Calculations with WC in SIESTA 5.4.2 were carried out for 14 films with (100) faces, and the resulting density of states near the Fermi level and work function are collected below. The crystal structures had been relaxed beforehand with PBE.

```
crystal        crystal structure                     film  DOS within 0.2 eV of the Fermi level (states/eV per atom)  work function (eV)
AlCuH4(100)                 Cmmm                    8.8 Å                                                       0.10                 4.2
Al5Co2(100)                 C2/m                    8.4 Å                                                       0.42                 4.2
CoNiSiGe(100)               P2_1                   13.7 Å                                                       0.55                 4.5
TiSi(100)                      –  10 Å, Si at the surface                                                       0.57                 2.7
NiPtSiGe(100)             Pmn2_1                    3.6 Å                                                       0.64                 4.8
TiFeSb4(100)                I422                   10.0 Å                                                       0.71                 4.6
LaRh2As2(100)             P4/nmm                    6.5 Å                                                       0.73                 3.8
HfCo2Si2(100)             I4/mmm                    3.7 Å                                                       0.87                 4.5
Ti2N(100)                 rutile                   12.4 Å                                                       0.88                 2.4
CuSeS(100)                Pca2_1                    6.0 Å                                                       0.89                 5.4
TiMo5(100)                  P2/m                   11.0 Å                                                       0.91                 3.4
TaReSi4(100)                C2/m                    4.0 Å                                                       0.97                 4.5
LaScSi(100)               I4/mmm                    8.7 Å                                                       1.46                 2.1
Pd3Pt2(100)                 C2/m                    4.0 Å                                                       1.86                 5.2
```

For the crystals listed, the work function shows no clear dependence on the density of states near the Fermi level. Although the density of states near the Fermi level is almost equal for HfCo2Si2(100) and Ti2N(100) (0.87 states/eV per atom against 0.88 states/eV per atom), the work function differs clearly, at 4.5 eV and 2.4 eV. For Pd3Pt2(100), a density of states near the Fermi level of 1.86 states/eV per atom is obtained, the highest in the table. The lowest, 0.10 states/eV per atom, is obtained for AlCuH4(100).